### Results for crystals of space group Fmm2 that contain selenium: band gap, lattice parameter b, lattice parameter a and Young's modulus

Here we collect 8 crystals of space group Fmm2 that contain selenium and their band gap, lattice parameter b, lattice parameter a and Young's modulus. Every value was calculated with PBEsol, using the unnamed plane-wave code.

<table>
<tr><th>crystal</th><th>band gap (eV)</th><th>b (Å)</th><th>a (Å)</th><th>Young's modulus (GPa)</th></tr>
<tr><td>Ga2Ag2TeSe3</td><td>0.000</td><td>8.2084</td><td>7.999</td><td>47.5</td></tr>
<tr><td>Cu2HgSiSe2S2</td><td>0.345</td><td>7.8838</td><td>7.838</td><td>72.3</td></tr>
<tr><td>In2Ag2Te3Se</td><td>0.000</td><td>8.9491</td><td>8.827</td><td>38.1</td></tr>
<tr><td>Ag2HgGeSe2S2</td><td>0.000</td><td>8.2559</td><td>8.011</td><td>43.6</td></tr>
<tr><td>In2Ag2TeSe3</td><td>0.000</td><td>8.6520</td><td>8.488</td><td>38.5</td></tr>
<tr><td>MgCu2SiSe2S2</td><td>1.205</td><td>7.8051</td><td>7.791</td><td>72.2</td></tr>
<tr><td>Ga2Tl2Te3Se</td><td>0.229</td><td>11.6360</td><td>6.665</td><td>40.0</td></tr>
<tr><td>TiZnCu2Se2S2</td><td>0.375</td><td>7.7024</td><td>7.701</td><td>48.9</td></tr>
</table>

Crystals that contain copper (3 of them) have a mean band gap of 0.642 eV, compared with 0.046 eV for the others. On the whole, the band gap and the lattice parameter a move in opposite directions: a larger band gap tends to come with a smaller lattice parameter a. MgCu2SiSe2S2 and Ga2Tl2Te3Se go the other way. Although the band gap of MgCu2SiSe2S2 (1.205 eV) is larger than that of Ga2Tl2Te3Se (0.229 eV), the lattice parameter a of MgCu2SiSe2S2 (7.791 Å) is larger than that of Ga2Tl2Te3Se (6.665 Å).